### Calculated electron affinity, minimum direct gap and ionisation energy of films that contain oxygen

Each row gives one of 10 films that contain oxygen. The columns hold the electron affinity, minimum direct gap and ionisation energy, as calculated with PBE0@PBE in GPAW 26.7.0. Before these calculations, each structure had been relaxed with r2SCAN.

```
crystal      crystal structure    film  electron affinity (eV)  minimum direct gap (eV)  ionisation energy (eV)
SnSiO4(010)               Cmmm   6.4 Å                   5.023                    4.238                   9.241
GeO2(0001)              P3_221   7.6 Å                   4.567                    5.463                   9.977
Ge2N2O(110)             Cmc2_1   9.8 Å                   3.632                    4.392                   7.858
HfSnO4(001)             P2_1/c   8.0 Å                   3.376                    4.864                   8.240
SiGeO4(110)             C222_1   5.0 Å                   3.067                    7.167                  10.155
NaNO2(010)                Imm2   5.4 Å                   2.779                    5.280                   8.059
SiO2(110)                I-42d   5.3 Å                   2.334                    6.809                   9.143
MgO(110)             rock salt  10.4 Å                   1.925                    4.448                   6.372
Hf2N2O(001)               C2/c   9.6 Å                   1.340                    2.632                   3.750
HfO2(001)               rutile   8.0 Å                   1.303                    5.569                   6.823
```

SnSiO4(010) has the largest electron affinity in the table, at 5.023 eV. HfO2(001) has the smallest, at 1.303 eV. The electron affinity and the ionisation energy tend to rise together. Some crystals do not follow this. Ge2N2O(110) has a larger electron affinity than SiO2(110), at 3.632 eV against 2.334 eV. Yet its ionisation energy is lower, at 7.858 eV against 9.143 eV. The 3 crystals that contain hafnium have a mean electron affinity of 2.006 eV. The others have a mean of 3.332 eV.